This table contains 13 crystals that contain sodium together with their maximum zone-centre phonon frequency without LO shift, formation energy and minimum optical phonon frequency. None of the values were taken from elsewhere, since I calculated all of them with SevenNet-l3i5+D3(BJ) in SevenNet.

| crystal | structure | max. phonon at Γ, no LO shift (cm⁻¹) | formation energy (eV/atom) | min. optical phonon at Γ (cm⁻¹) |
|---|---|---|---|---|
| Na2CaH2Cl2 | P4/mmm | 1670.7 | -1.1724 | -400.9 |
| NaScSn2O6 | P4/mmm | 822.7 | -1.8741 | -262.9 |
| NaMg2Ta3O10 | P4/mmm | 907.2 | -2.5090 | -162.4 |
| NaLaPb2O6 | I-42m | 585.5 | -1.6468 | -162.0 |
| NaYSn2O6 | P4/mmm | 752.8 | -2.0886 | -117.8 |
| NaLiTa2Se6 | R32 | 297.8 | -0.7117 | -100.0 |
| NaSr2Ta3O10 | P4/mmm | 906.2 | -2.8981 | -95.1 |
| NaLaSn2O6 | P4/mmm | 756.2 | -2.1851 | -48.7 |
| Na3SbO4 | I-43m | 687.5 | -1.5779 | -46.4 |
| Na3SbTe4 | I-43m | 168.2 | -0.5613 | 24.0 |
| RbNaHI | P4mm | 668.8 | -0.8489 | 31.6 |
| Na2PbO2 | P2_12_12_1 | 528.1 | -1.3424 | 38.0 |
| Na2Sr2CS | P-6 | 383.0 | -0.3898 | 76.8 |

Of all the crystals in the table, Na2Sr2CS has the highest formation energy (-0.3898 eV/atom) and NaSr2Ta3O10 the lowest (-2.8981 eV/atom). The formation energy and the maximum zone-centre phonon frequency without LO shift mostly move in opposite directions: when the formation energy is higher, the maximum zone-centre phonon frequency without LO shift is usually lower. For Na2CaH2Cl2 and NaYSn2O6, the relation is reversed. The formation energy of Na2CaH2Cl2 is higher (-1.1724 eV/atom against -2.0886 eV/atom), but its maximum zone-centre phonon frequency without LO shift is higher (1670.7 cm⁻¹ against 752.8 cm⁻¹). If I only take the 8 crystals that contain oxygen, the mean formation energy is -2.0152 eV/atom. The other crystals give a mean of -0.7368 eV/atom. In the table, a negative frequency stands for an imaginary one, which means the structure is not stable in this form.